For 10 crystals of space group Fmm2, the effective electron mass and effective hole mass were computed with PBEsol using Quantum ESPRESSO 7.5, and the results are given in the table. The chemical formula fixes the mean atomic mass, so this quantity requires no calculation.

```
crystal      electron mass (mₑ)  mean atomic mass (u)  hole mass (mₑ)
Cs2MnH3F3                  2.12                  42.3             2.7
Na3As2PBr2                 1.23                  51.2             0.6
AlB3As2P2                  0.34                  33.9             0.2
Al3BAs2P2                  0.33                  37.9             0.3
Al3InAs2P2                 0.32                  50.9             0.2
Cs2Pb2Br5Cl                0.22                 111.5             0.2
Mg2Cd2Te3Se                0.12                  91.9             0.3
Al2GaIn5P8                 0.11                  59.1             0.2
Mg2Hg2Se3S                 0.08                  89.8             0.2
AlIn3As2P2                 0.05                  72.9             0.1
```

Values of the effective electron mass extend from 2.12 mₑ in the case of Cs2MnH3F3 to 0.05 mₑ in the case of AlIn3As2P2. Across the table, the effective hole mass is usually larger where the effective electron mass is larger. Compared with Mg2Cd2Te3Se, AlB3As2P2 has a larger effective electron mass (0.34 mₑ versus 0.12 mₑ) but a smaller effective hole mass (0.2 mₑ versus 0.3 mₑ), contrary to the general pattern.